Crystals that contain titanium and their band gap and formation energy

For 13 crystals that contain titanium, the band gap and formation energy were obtained from HSE06 calculations carried out with the unnamed plane-wave code, and the results are collected in the following table. The column for mean atomic mass follows from the formula of each crystal and does not depend on the calculations.

```
crystal,structure,band gap (eV),formation energy (eV/atom),mean atomic mass (u)
TiVAs,P4/nmm,0.00,-0.55,57.9
TiNbAl12W2,Pmmm,0.00,-0.33,52.0
ZrTi2N,Cmmm,0.00,-1.10,50.2
BaTiO3,P4mm,3.37,-3.23,46.6
Zr4TiSn3O16,Pmm2,3.62,-2.78,42.7
TiVN,P4/nmm,0.00,-1.33,37.6
SrTiO3,I4/mcm,3.39,-3.28,36.7
ZrTiO4,Pmma,3.42,-3.30,33.8
BaTiAl2O6,R32,3.00,-2.77,33.5
TiCr3N4,Pm-3m,0.00,-1.01,32.5
Ti3CrN4,Pm-3m,0.00,-1.55,31.5
CaTiO3,I4/mcm,3.83,-3.27,27.2
TiSiC2,P-4m2,1.64,-0.13,25.0
```

Among the crystals in the table, TiSiC2 has the highest formation energy, at -0.13 eV/atom, while ZrTiO4 has the lowest, at -3.30 eV/atom. A larger band gap is usually accompanied by a lower formation energy in this table. Not every crystal fits. TiSiC2 has a larger band gap than ZrTi2N (1.64 eV against 0.00 eV), but a higher formation energy (-0.13 eV/atom against -1.10 eV/atom).

Whether each of these crystals can actually be made is not settled by such calculations, and some are known only on paper.